# Results for crystals of three elements: shear modulus and minimum direct gap

This table holds calculated shear modulus and minimum direct gap for 7 crystals of three elements. The calculations used PBEsol and were run in Quantum ESPRESSO 7.5.

```
crystal	structure	shear modulus (GPa)	minimum direct gap (eV)
Al3P2N	Imm2	57.42	0.2
AuIrTe2	R-3m	23.85	1.1
TiCoSb	half-Heusler	82.16	1.8
ZrPtSi	half-Heusler	67.88	1.9
Hf2SeN2	Immm	62.19	2.0
NaNbO3	R3c	52.55	2.7
YOF	R-3m	67.63	5.0
```

- The largest minimum direct gap in the table belongs to YOF (5.0 eV), the smallest to Al3P2N (0.2 eV).
- There is no clear trend linking the shear modulus to the minimum direct gap in these results.
- For ZrPtSi the minimum direct gap is 1.9 eV and for YOF it is 5.0 eV, a clear difference, even though their shear modulus values, 67.88 GPa and 67.63 GPa, are nearly the same.